# Point defects in crystals that contain silicon compared by change in volume per atom and distance to the site's neighbours

The table lists the change in volume per atom and distance to the site's neighbours of 18 point defects in crystals that contain silicon, which we calculate with PET-MAD-S 1.6 in UPET.

| crystal | crystal structure | defect | change in volume (%) | mean distance to neighbours (Å) |
|---|---|---|---|---|
| MoSi4C5 | R3m | 6.67% N | -0.74 | 1.92 |
| ZrTiSi2 | Pmn2_1 | 12.5% Hf, −3% biaxial strain in the (001) plane | -0.17 | 2.73 |
| TiSi | Pnma | 6.25% Nb | 0.11 | 2.64 |
| HfTiSi2 | P2_1/m | 12.5% Zr, +3% biaxial strain in the (100) plane | 0.17 | 2.76 |
| Si3Sn2 | R-3m | Sb-doped, cell of 30 atoms | 0.26 | 2.72 |
| SiGe2Sn | Pmm2 | 25% P | 0.38 | 2.56 |
| ZrTi3Si8 | Amm2 | 6.25% Ge | 0.76 | 2.54 |
| WSiC2 | P3m1 | Al-doped, cell of 48 atoms | 0.85 | 1.98 |
| ThCoSi3 | I4mm | Al-doped, cell of 25 atoms | 0.87 | 2.37 |
| Pd2Si | P-62m | Ge-doped, cell of 27 atoms | 0.88 | 2.53 |
| W5Si8Ge2 | I4mm | 20% Nb | 1.45 | 2.69 |
| WSi2 | P6_222 | 16.7% S | 1.78 | 2.64 |
| TiSiO4 | Cmmm | 12.5% F | 1.92 | 2.07 |
| Si | P6_3/mmc | Bi-doped, cell of 36 atoms | 2.00 | 2.62 |
| TiTaSi4 | Amm2 | Zr-doped, cell of 30 atoms | 2.04 | 2.71 |
| SiSn | P3m1 | 16.7% Mg | 2.72 | 2.85 |
| Si7Sn | R3m | 14.3% Al | 3.58 | 2.51 |
| SiGe2C | R3m | 14.3% S | 5.58 | 2.20 |

We find no clear connection between the distance to the site's neighbours and the change in volume per atom of these crystals. With 2.85 Å, SiSn with 16.7% Mg tops the table in distance to the site's neighbours, and MoSi4C5 with 6.67% N comes last with 1.92 Å.